Point defects in crystals that contain fluorine: gap between filled and empty levels and defect formation energy

For 13 point defects in crystals that contain fluorine, the table gives the gap between filled and empty levels and defect formation energy obtained from r2SCAN calculations in VASP.

| crystal | crystal structure | defect | gap between filled and empty levels (eV) | defect formation energy (eV) |
|---|---|---|---|---|
| Cs2AgBiF6 | Fm-3m | Ag-on-Cs antisite, cell of 30 atoms | 2.74 | 4.346 |
| LiF | rock salt | F interstitial, cell of 33 atoms | 2.22 | 8.521 |
| AlF3 | R-3c | F vacancy, cell of 31 atoms | 1.92 | 2.137 |
| NaMgF3 | Pnma | F vacancy (4-fold site), cell of 39 atoms | 1.24 | 7.252 |
| Rb3KH2F2 | I4/mmm | F vacancy, cell of 31 atoms | 0.94 | 6.381 |
| LaOF | R-3m | La vacancy, cell of 23 atoms | 0.78 | 14.681 |
| CaZnBiF | P4/nmm | Ca-on-Zn antisite, cell of 32 atoms | 0.58 | −0.784 |
| BaIF | P4/nmm | F interstitial, cell of 25 atoms | 0.00 | −1.200 |
| K2GeF6 | P-3m1 | K vacancy, cell of 26 atoms | 0.00 | 7.883 |
| KBe2BO3F2 | R32 | K vacancy, cell of 35 atoms | 0.00 | 7.115 |
| KNiF3 | cubic perovskite | K vacancy, cell of 39 atoms | 0.00 | 5.476 |
| NaHF2 | I4/mcm | Na vacancy, cell of 31 atoms | 0.00 | 7.203 |
| SrF2 | fluorite | Sr vacancy, cell of 23 atoms | 0.00 | 2.427 |

Between the gap between filled and empty levels and the defect formation energy, no clear relation can be seen in these results.

Defect energies here refer to neutral defects, with atoms exchanged with the pure elements.